### Summary of lattice parameter b and lattice parameter a across crystals of space group Pmma that contain copper

For 8 crystals of space group Pmma that contain copper, the table lists lattice parameter b and lattice parameter a. These are calculated values, obtained with PBEsol in GPAW. The mean atomic mass isn't a calculated result, of course: it follows directly from the formula.

```
crystal  mean atomic mass (u)   b (Å)   a (Å)
AlCu                     45.3  2.7059  4.3240
TiCu                     55.7  2.6565  4.3870
ZnCu                     64.5  2.7264  4.2092
NiCuSn2                  89.9  3.9833  5.0205
CuAgSn2                 102.2  4.1701  5.3026
InCuSn2                 103.9  4.2021  5.6992
CuAuSn2                 124.5  4.2088  5.3540
CuAu                    130.3  2.8760  4.4496
```

If you compare two crystals, the one with the larger lattice parameter a usually has the larger lattice parameter b as well. TiCu has a larger lattice parameter a than ZnCu (4.3870 Å against 4.2092 Å), but its lattice parameter b, 2.6565 Å, is smaller than that of ZnCu, 2.7264 Å. Split the table into the 4 crystals that contain tin and the rest, and the mean lattice parameter b is 4.1411 Å in the first group and 2.7412 Å in the second.